# Calculated basal-plane product of resistivity and mean free path, formation energy, electron mean free path at 300 K and phonon-limited resistivity at 300 K for crystals that contain niobium

This table holds basal-plane product of resistivity and mean free path, formation energy, electron mean free path at 300 K and phonon-limited resistivity at 300 K for 6 crystals that contain niobium. The values come from r2SCAN calculations run in the unnamed code.

```
crystal,structure,basal-plane product of resistivity and mean free path (×10⁻¹⁶ Ω m²),formation energy (eV/atom),electron mean free path at 300 K (nm),resistivity from phonons at 300 K (μΩ cm)
Ta3Nb2,I4/mmm,4.13,0.006,3,18.1
TiNbC2,P4/mmm,9.80,-0.900,6,18.5
Nb2C,CdI2 type,27.12,-0.620,13,23.0
TaNbGe,P3m1,14.51,0.019,7,24.8
Nb3In,P4/mmm,13.75,-0.086,6,29.4
NbW2CN2,P3m1,11.26,-0.526,5,33.0
```

In most pairs, the crystal with the larger basal-plane product of resistivity and mean free path also has the longer electron mean free path at 300 K. The tendency does not hold for NbW2CN2 and TiNbC2. The basal-plane product of resistivity and mean free path of NbW2CN2 is larger, at 11.26 ×10⁻¹⁶ Ω m² against 9.80 ×10⁻¹⁶ Ω m², but its electron mean free path at 300 K is shorter: 5 nm against 6 nm. Nb2C tops the table in basal-plane product of resistivity and mean free path with 27.12 ×10⁻¹⁶ Ω m², while Ta3Nb2 comes last with 4.13 ×10⁻¹⁶ Ω m².